Poisson's ratio, minimum optical phonon frequency, formation energy and maximum zone-centre phonon frequency without LO shift of crystals that contain iridium

This table contains 9 crystals that contain iridium with their Poisson's ratio, minimum optical phonon frequency, formation energy and maximum zone-centre phonon frequency without LO shift, calculated with SevenNet-0 in SevenNet.

| crystal | structure | Poisson's ratio | min. optical phonon at Γ (cm⁻¹) | formation energy (eV/atom) | max. phonon at Γ, no LO shift (cm⁻¹) |
|---|---|---|---|---|---|
| HfFeIr6 | Fm-3m | 0.3831 | 35.78 | -0.36 | 185.81 |
| Co5Ir3 | Fmm2 | 0.3987 | 72.51 | 0.06 | 227.96 |
| NiCu2Ir | Cm | 0.3709 | 93.62 | 0.07 | 240.16 |
| Pd3IrSi3Ge | Pm | 0.4022 | 62.37 | -0.55 | 329.07 |
| Pt3IrSi3Ge | Pm | 0.4174 | 14.72 | -0.64 | 331.05 |
| PtIrSi2 | Pmn2_1 | 0.4033 | 34.34 | -0.72 | 332.50 |
| TiAlCoIr | P4mm | 0.3882 | 122.01 | -0.77 | 351.36 |
| Al5CoCuIrRu2 | Pm | 0.3688 | 83.71 | -0.71 | 363.71 |
| Ni3IrSi3Ge | Pm | 0.3982 | 90.24 | -0.50 | 374.59 |

Crystals with a higher Poisson's ratio tend to have a lower minimum optical phonon frequency. TiAlCoIr departs from the tendency relative to Al5CoCuIrRu2: Poisson's ratio 0.3882 against 0.3688, minimum optical phonon frequency 122.01 cm⁻¹ against 83.71 cm⁻¹. Its minimum optical phonon frequency is thus higher although its Poisson's ratio is higher. Not all of these crystals are necessarily makeable. The calculations do not address this, and some crystals exist only on paper.